The values in the following table, the mean nearest-neighbour distance and layer spacing of 10 sheets that contain tellurium, were obtained from rVV10 calculations in the unnamed code.

| crystal | form | mean nearest-neighbour distance (Å) | layer spacing (Å) |
|---|---|---|---|
| Mo2Te3S | 2 layers | 2.600 | 7.063 |
| MoTeS | 2 layers | 2.536 | 6.884 |
| GeBi2Te3Se | turned 180°, Se over Bi | 3.018 | 14.214 |
| CrTe2 | 2 layers | 2.724 | 6.232 |
| SnSb2Te4 | turned 180°, Te over a deeper Te | 3.115 | 14.228 |
| TiTeS | 2 layers | 2.559 | 6.335 |
| GeBi2Te4 | 2 layers | 3.070 | 14.256 |
| GeBiTe3 | 3 layers | 2.728 | 7.190 |
| Zr3TiTe8 | 2 layers | 2.877 | 6.979 |
| GaGeSbTe4 | turned 180°, Te over Sb | 2.911 | 14.021 |

- The mean nearest-neighbour distance ranges from 2.536 Å for MoTeS up to 3.115 Å for SnSb2Te4.
- The mean nearest-neighbour distance and the layer spacing largely go together: a larger mean nearest-neighbour distance usually comes with a larger layer spacing.
- Not every pair fits, however. Compared with MoTeS, CrTe2 has the larger mean nearest-neighbour distance, 2.724 Å against 2.536 Å, and still its layer spacing of 6.232 Å is smaller than the 6.884 Å of MoTeS.